Crystals of three elements: net spin moment per atom and mean nearest-neighbour distance

The table below lists the net spin moment per atom and mean nearest-neighbour distance of 20 crystals of three elements, calculated with rev-vdW-DF2 in VASP.

| crystal | structure | net moment per atom (μB) | mean nearest-neighbour distance (Å) |
|---|---|---|---|
| MnPtSb | P4_2/mmc | 1.450 | 2.711 |
| MoPI | P-6m2 | 0.328 | 2.622 |
| ZrCrSe4 | P2/m | 0.374 | 2.552 |
| NiICl | R3m | 0.656 | 2.539 |
| Mn2SbCl | P4mm | 0.000 | 2.481 |
| Cr2PCl | R3m | 2.000 | 2.426 |
| CdMoCl6 | R-3m | 0.250 | 2.424 |
| TlCo2S2 | I4/mmm | 0.339 | 2.421 |
| FeNiCl4 | C2/m | 1.000 | 2.407 |
| MnPtS4 | P2/m | 0.472 | 2.349 |
| BeFeCo2 | Heusler | 1.078 | 2.344 |
| CuBrCl | Imm2 | 0.195 | 2.311 |
| VMnS3 | C2/m | 0.000 | 2.234 |
| Mn2Sb2O5 | P-3m1 | 1.108 | 2.213 |
| Co2PCl | R3m | 0.377 | 2.203 |
| NiPS3 | C2/m | 0.000 | 2.124 |
| FeClO | Pmmn | 1.300 | 2.046 |
| Ni3CuO4 | I4/mmm | 0.374 | 2.007 |
| FePC | R-3m | 0.357 | 1.985 |
| CuAs2O4 | P4_2/mbc | 0.143 | 1.839 |

A comparison of group means shows that the 4 crystals that contain sulfur average 0.203 μB in net spin moment per atom, and the others 0.687 μB. For the crystals considered here, the net spin moment per atom and the mean nearest-neighbour distance vary largely independently of each other.